Films that contain oxygen: mean nearest-neighbour distance and surface energy

This table collects 16 films that contain oxygen together with their mean nearest-neighbour distance and surface energy. The values come from calculations with SevenNet-0, run in SevenNet.

| crystal | crystal structure | film | mean nearest-neighbour distance (Å) | surface energy (J/m²) |
|---|---|---|---|---|
| ZnSb2O6(001) | P4_2/mnm | 14.0 Å | 1.984 | 1.739 |
| IrO2(001) | rutile | 7.9 Å | 1.927 | 1.654 |
| LiGaO2(11-20) | R-3m | 8.7 Å | 1.967 | 1.350 |
| RuO2(100) | rutile | 4.5 Å | 1.915 | 1.303 |
| MgScGaO4(11-20) | R3m | 4.9 Å | 1.947 | 1.263 |
| MgSiO3(11-20) | R-3 | 7.1 Å | 1.781 | 1.260 |
| HfO2(001) | I4_1/amd | 13.2 Å | 2.071 | 1.256 |
| TiO(100) | C2/m | 16.7 Å | 2.015 | 1.149 |
| HfSiO4(010) | Cmmm | 13.1 Å | 1.856 | 1.100 |
| ZrSeO(001) | P2_13 | 11.6 Å | 2.256 | 0.947 |
| ZnCdO2(11-20) | P3m1 | 5.1 Å | 1.982 | 0.638 |
| YTaO4(010) | P2/c | 5.5 Å | 1.958 | 0.569 |
| LaCuSeO(100) | P4/nmm | 4.1 Å | 2.340 | 0.525 |
| TiVO4(010) | Cmmm | 13.2 Å | 1.869 | 0.356 |
| TiGeO4(100) | Cmmm | 6.4 Å | 1.844 | 0.323 |
| CsO2(100) | I4/mmm | 8.9 Å | 1.906 | 0.161 |

Of all the crystals in the table, ZnSb2O6(001) has the highest surface energy, 1.739 J/m², and CsO2(100) has the lowest, 0.161 J/m². In this table, the mean nearest-neighbour distance and the surface energy are not related in any clear way. The crystals that contain titanium, 3 in all, have a mean surface energy of 0.609 J/m², while the other crystals have a mean of 1.059 J/m². A similar mean nearest-neighbour distance does not mean a similar surface energy: LiGaO2(11-20) and YTaO4(010) have 1.967 Å and 1.958 Å, but 1.350 J/m² and 0.569 J/m².